**Overview of the calculated electronic permittivity and volume per atom of crystals of space group Cc that contain oxygen**

The table lists the calculated electronic permittivity and volume per atom of 10 crystals of space group Cc that contain oxygen. All values were obtained with PBEsol in VASP 6.6.1.

```
crystal	electronic relative permittivity	volume per atom (Å³)
SiO2	2.2	15.5
TiSiO4	2.6	20.6
SiGeN2O	3.7	12.9
HfGeN2O	4.2	17.0
ZrSiN2O	4.4	15.3
TiSiN2O	4.8	14.1
TiGeN2O	4.9	15.4
Si2CSO	5.3	15.7
Ge2PNO	6.6	16.4
SiGeP2O	9.1	18.6
```

The volume per atom is largest for TiSiO4 (20.6 Å³) and smallest for SiGeN2O (12.9 Å³). A systematic dependence of the volume per atom on the electronic permittivity cannot be identified from these data. The mean volume per atom amounts to 15.2 Å³ for the 6 crystals that contain nitrogen and to 17.6 Å³ for all other crystals in the table.